### Computed maximum atomic spin moment and band gap across crystals that contain fluorine

The table lists maximum atomic spin moment and band gap for 8 crystals that contain fluorine, calculated with LDA in SIESTA. The geometries are those relaxed beforehand with PBEsol. The atomic mass column needs no calculation. Each value derives from the formula.

```
crystal          structure  max. spin moment of an atom (μB)  mean atomic mass (u)  band gap (eV)
KMnF3     cubic perovskite                             4.511                 30.21          1.138
BaMnAsF             P4/nmm                             3.542                 71.55          0.450
MnPbAsF             P4/nmm                             3.304                 89.01          0.000
CaMnAsF             P4/nmm                             3.172                 47.23          0.172
VCuI2F                P2/m                             2.564                 77.46          0.000
VNiI2F                P2/m                             2.403                 76.49          0.000
K3MoF6               Fm-3m                             2.357                 32.72          0.987
K2AgRuF6             Fm-3m                             0.796                 40.11          0.000
```

Crystals with a larger band gap tend to have a lower mean atomic mass. Compare BaMnAsF with K2AgRuF6: the band gap of BaMnAsF is larger at 0.450 eV (against 0.000 eV), but its mean atomic mass of 71.55 u is higher than the 40.11 u of K2AgRuF6. The mean band gap is 0.708 eV for the 3 crystals that contain potassium and 0.124 eV for all others.

With LDA, calculated band gaps tend to fall below measured values.